Results for crystals of space group P4/mmm: minimum direct gaps

The table below lists the minimum direct gaps of 11 crystals of space group P4/mmm, calculated with LDA in VASP. Structural relaxation was done beforehand, with PBE. The mean atomic mass needs no calculation, since it follows from the formula alone.

| crystal | minimum direct gap (eV) | mean atomic mass (u) |
|---|---|---|
| Ba2HfTiO6 | 1.858 | 59.7 |
| Ca3PbF8 | 4.505 | 40.0 |
| Ba2ZrTiO6 | 1.878 | 51.0 |
| Ba2Zr3PbO9 | 3.252 | 60.0 |
| Sr2HfPbO6 | 1.060 | 65.7 |
| LiTi2BiO6 | 2.230 | 40.8 |
| K2SnPbCl6 | 1.196 | 61.7 |
| Pb2SeS | 0.210 | 131.4 |
| NaLaZr2O6 | 3.239 | 44.0 |
| Ba2Sn3PbO9 | 1.202 | 65.5 |
| LiGe2BiO6 | 1.586 | 45.7 |

The largest minimum direct gap here is that of Ca3PbF8, 4.505 eV, and the smallest is found for Pb2SeS, 0.210 eV. If the crystals are compared in pairs, the one with the higher mean atomic mass usually has the smaller minimum direct gap. The trend does not hold everywhere. Compare Ba2Zr3PbO9 and LiGe2BiO6, with a mean atomic mass of 60.0 u and 45.7 u respectively. Although Ba2Zr3PbO9 has the higher mean atomic mass, its minimum direct gap of 3.252 eV is larger than the 1.586 eV found for LiGe2BiO6. Compare Ca3PbF8 and LiTi2BiO6. Their mean atomic masses are close, 40.0 u and 40.8 u, yet their minimum direct gaps are not: 4.505 eV for Ca3PbF8 against 2.230 eV for LiTi2BiO6. Of the crystals in the table, 3 contain zirconium. Their mean minimum direct gap is 2.790 eV, whereas that of the rest is 1.731 eV.